## Band gaps of crystals of space group Pm-3m

We calculate the band gaps of 7 crystals of space group Pm-3m. We use LDA and run the calculations in PySCF. The table below shows the results. We take the structures as relaxed with r2SCAN. No calculation gives the mean atomic mass. We take it from the formula.

```
crystal   mean atomic mass (u)  band gap (eV)
K3TeF                     52.8          2.267
Na3TeF                    43.1          2.046
Cs3TeF                   109.1          1.994
Rb3TeF                    80.6          1.835
SnPb3Se4                 132.0          0.000
Lu3ScSb4                 132.1          0.000
Sn3PbSe4                 109.9          0.000
```

Go down the group in the series Na3TeF 2.046 eV, K3TeF 2.267 eV, Rb3TeF 1.835 eV, Cs3TeF 1.994 eV. The band gap goes up and down. The band gap and the mean atomic mass tend to move in opposite directions. A larger band gap usually goes with a lower mean atomic mass.

An exception is K3TeF against Na3TeF: K3TeF has the larger band gap of the two (2.267 eV against 2.046 eV), yet its mean atomic mass of 52.8 u is higher than that of Na3TeF (43.1 u). Group the crystals. Those that contain tellurium (4 of them) average 2.035 eV in band gap. The remaining ones average 0.000 eV.